Calculated elastic constant C12, Debye temperature, Poisson's ratio and volume per atom of crystals that contain arsenic

The elastic constant C12, Debye temperature, Poisson's ratio and volume per atom of 9 crystals that contain arsenic were calculated with PET-MAD-S 1.6, using UPET, and are collected in the table. Calculations of this sort leave open whether all these crystals can be made. Some have so far existed only on paper.

```
crystal             C12 (GPa)  elastic Debye temperature (K)  Poisson's ratio  volume per atom (Å³)
Ca3AsF3 (Pm-3m)            16                            411           0.2032                22.037
Sr2Ag2BiAs (P-6m2)         43                            219           0.2493                27.547
HfTiAsC (P3m1)             63                            412           0.2636                14.564
Al2InBAs4 (P3m1)           48                            349           0.2718                21.938
BaRh2AsP (I4mm)            45                            283           0.2761                20.717
KSr2AsI2 (P-6m2)           20                            167           0.2867                38.106
In4Sb2AsP (P3m1)           36                            222           0.2961                30.861
La3Pt3As4 (I-43d)          66                            236           0.3164                22.152
CdSn2As2 (R-3m)            35                            174           0.3599                24.769
```

Where the Debye temperature is higher, the volume per atom is mostly smaller. The tendency does not hold for Ca3AsF3 and BaRh2AsP. Although Ca3AsF3 has the higher Debye temperature of the two (411 K, 283 K), its volume per atom of 22.037 Å³ is larger than the 20.717 Å³ of BaRh2AsP. At 38.106 Å³, the volume per atom of KSr2AsI2 is the largest in the table. That of HfTiAsC, 14.564 Å³, is the smallest.